**Computed minimum direct gaps for crystals with the rock-salt structure**

The minimum direct gaps reported here for 11 crystals with the rock-salt structure are calculated values. I obtained them with PW91, as implemented in Elk 10.4.9, and list them in the table. Before these calculations, I had relaxed all structures with PBEsol. The mean atomic mass column requires no calculation, as it is determined by the formula of each crystal.

| crystal | minimum direct gap (eV) | mean atomic mass (u) |
|---|---|---|
| AlN | 5.71 | 20.49 |
| GaN | 2.79 | 41.87 |
| NaF | 6.38 | 20.99 |
| CaS | 3.11 | 36.07 |
| MgS | 3.84 | 28.18 |
| CsF | 5.81 | 75.95 |
| NaBr | 4.22 | 51.45 |
| RbF | 5.94 | 52.23 |
| KF | 6.34 | 29.05 |
| CsCl | 5.12 | 84.18 |
| YN | 0.54 | 51.46 |

The minimum direct gap and the mean atomic mass show no consistent relation across these crystals. In the series NaF 6.38 eV, KF 6.34 eV, RbF 5.94 eV, CsF 5.81 eV, where only one element changes down a group, the minimum direct gap falls at every step. A similar minimum direct gap does not imply a similar mean atomic mass here. The minimum direct gap of AlN is 5.71 eV and that of CsF is 5.81 eV, but their mean atomic masses are 20.49 u and 75.95 u. The minimum direct gap ranges from 0.54 eV for YN to 6.38 eV for NaF.